The table lists maximum atomic spin moment, mean nearest-neighbour distance and density for 10 crystals that contain oxygen. We compute every value with PBEsol, running VASP.

```
crystal             max. spin moment of an atom (μB)  mean nearest-neighbour distance (Å)  density (g/cm³)
TiNbO4 (P2_1/c)                                0.065                                1.987            5.123
HfCdCuSnO6 (R3)                                0.621                                2.065            7.847
CeH3C3O6 (R3m)                                 0.955                                1.288            3.446
Ni3P2O8 (P2_1/c)                               1.613                                1.660            4.491
TaVO4 (P-42_1m)                                1.726                                1.968            7.548
Hf2NbMoO8 (C222)                               2.090                                2.010            6.983
Nd2BiO2 (I4/mmm)                               2.896                                2.538            8.361
La2MnAlO6 (P4/mmm)                             2.992                                2.049            6.868
NaLiMn3O6 (C2)                                 3.517                                1.954            4.197
CaFe2O4 (I4_1/amd)                             3.560                                2.015            4.352
```

We find no clear link between mean nearest-neighbour distance and maximum atomic spin moment across this table. Hf2NbMoO8 and CaFe2O4 have almost the same mean nearest-neighbour distance, 2.010 Å and 2.015 Å, but their maximum atomic spin moment differs clearly: 2.090 μB against 3.560 μB. The maximum atomic spin moment runs from 0.065 μB for TiNbO4 up to 3.560 μB for CaFe2O4.